In the table, 10 sheets that contain tellurium appear with their layer spacing, work function and mean nearest-neighbour distance. Each value was calculated with PBE+D3(BJ) in VASP 6.6.1.

```
crystal                        form  layer spacing (Å)  work function (eV)  mean nearest-neighbour distance (Å)
Tl2GePbTe2                 2 layers            12.2681                 5.0                                 2.83
YTe3                       2 layers            12.6102                 4.7                                 3.10
Pt3Te2                     3 layers             8.2171                 3.8                                 2.65
VTe2                       3 layers             6.4678                 4.6                                 2.68
SiTe2       turned 180°, Te over Si             6.5401                 4.7                                 2.71
FeRuTeC                    2 layers             8.1121                 4.2                                 2.18
HfTe2          parallel, Te over Hf             6.8462                 4.7                                 2.88
FeTe                       4 layers             6.3309                 4.3                                 2.55
Fe2TeSe                    2 layers             6.3291                 4.7                                 2.43
In2Te3                     3 layers             9.4054                 5.2                                 2.94
```

In this set, the work function ranged from 3.8 eV for Pt3Te2 to 5.2 eV for In2Te3. Crystals with a larger mean nearest-neighbour distance mostly had a larger work function as well, though the tendency was not strict. One exception was YTe3. Its mean nearest-neighbour distance of 3.10 Å was larger than the 2.83 Å of Tl2GePbTe2, but its work function of 4.7 eV was smaller than the 5.0 eV of Tl2GePbTe2. Nearly equal mean nearest-neighbour distances did not mean similar work functions: Pt3Te2 and VTe2, at 2.65 Å and 2.68 Å, had work functions of 3.8 eV and 4.6 eV.